# Computed lattice parameter a and density for crystals with the zinc-blende structure

The table lists the lattice parameter a and density of 9 crystals with the zinc-blende structure, calculated with PBE in VASP. The column of mean atomic mass is derived from the formula rather than calculated.

```
crystal  mean atomic mass (u)  a (Å)  density (g/cm³)
NaH                     12.00   5.19              1.1
ZrH                     46.12   4.76              5.7
InSb                   118.29   6.64              5.4
CoSi                    43.51   5.09              4.4
OsO                    103.11   4.64             13.7
SiPb                   117.64   6.29              6.3
SbAs                    98.34   6.56              4.6
RbZn                    75.42   8.27              1.8
TiB                     29.34   4.95              3.2
```

- On the whole, the density rises with the mean atomic mass, though not in every case.
- The tendency does not hold for InSb and OsO: the mean atomic mass of InSb is higher (118.29 u against 103.11 u), but its density, 5.4 g/cm³, is lower than that of OsO, 13.7 g/cm³.
- With a volume per atom of 36.5 Å³ against 12.5 Å³, the atoms of InSb occupy more room than those of OsO, and this more than offsets their greater mass, making InSb the less dense crystal.
- At the extremes of density stand OsO with 13.7 g/cm³ and NaH with 1.1 g/cm³.